We calculated the Young's modulus and transverse speed of sound of 11 crystals of space group Pm with PET-OMAD-S in UPET 0.3.1, and the table summarizes the results.

| crystal | Young's modulus (GPa) | transverse speed of sound (km/s) |
|---|---|---|
| MgZn2CdTe4 | 43 | 1.766 |
| Li2YSbTe3Se | 49 | 1.892 |
| Sn6Te2Se3S | 58 | 1.904 |
| Al2Ga5In3Sb10 | 62 | 2.117 |
| AlGa3Sb3P | 73 | 2.391 |
| AlIn5As3P3 | 75 | 2.427 |
| Cu2AgAuPd2Sn2 | 81 | 1.603 |
| Ti4Ge3C | 102 | 2.677 |
| ZrTiPd2Si4 | 103 | 2.436 |
| TaNb3Se6 | 106 | 2.273 |
| Zr3HfSi4 | 221 | 3.624 |

Zr3HfSi4 has the highest Young's modulus in the table (221 GPa), and MgZn2CdTe4 the lowest (43 GPa). The Young's modulus and the transverse speed of sound tend to go together in this table: a higher Young's modulus usually comes with a higher transverse speed of sound. Cu2AgAuPd2Sn2 and Sn6Te2Se3S go against this trend. Cu2AgAuPd2Sn2 has the higher Young's modulus of the two (81 GPa against 58 GPa), yet its transverse speed of sound (1.603 km/s) is lower than that of Sn6Te2Se3S (1.904 km/s).